## Computed maximum gap near the Fermi level and outward shift of the neighbours for point defects in crystals that contain germanium

For 9 point defects in crystals that contain germanium, we calculated the maximum gap near the Fermi level and outward shift of the neighbours with PBE, using CP2K, and the results are collected in the table below.

| crystal | crystal structure | defect | max. gap near the Fermi level (eV) | mean outward shift of neighbours (Å) |
|---|---|---|---|---|
| KAgGeF6 | F-43m | Ge vacancy, cell of 35 atoms | 3.2 | 0.5 |
| Si13Ge3 | Cm | Si vacancy (site 11 of 13), cell of 31 atoms | 0.3 | 0.2 |
| Si2Ge3SnN8 | Imm2 | Sn-on-Si antisite, cell of 28 atoms | 1.7 | 0.2 |
| Ge4Te3S | Pm | Ge vacancy (site 3 of 4), cell of 31 atoms | 0.6 | 0.0 |
| SiGeSn2O8 | Cmm2 | O vacancy (site 4 of 4), cell of 23 atoms | 1.2 | 0.0 |
| GeAsSe | – | As vacancy, sheet, cell of 23 atoms | 0.7 | 0.0 |
| Si2GeN4 | P2_1/m | Si-on-Ge antisite, cell of 28 atoms | 3.6 | -0.1 |
| SiGe5N8 | Pm | N vacancy (site 1 of 8), cell of 27 atoms | 0.7 | -0.1 |
| SiGeO4 | I-4 | Ge vacancy, cell of 29 atoms | 3.1 | -0.3 |

The data give no clear sign that the maximum gap near the Fermi level depends on the outward shift of the neighbours in this set.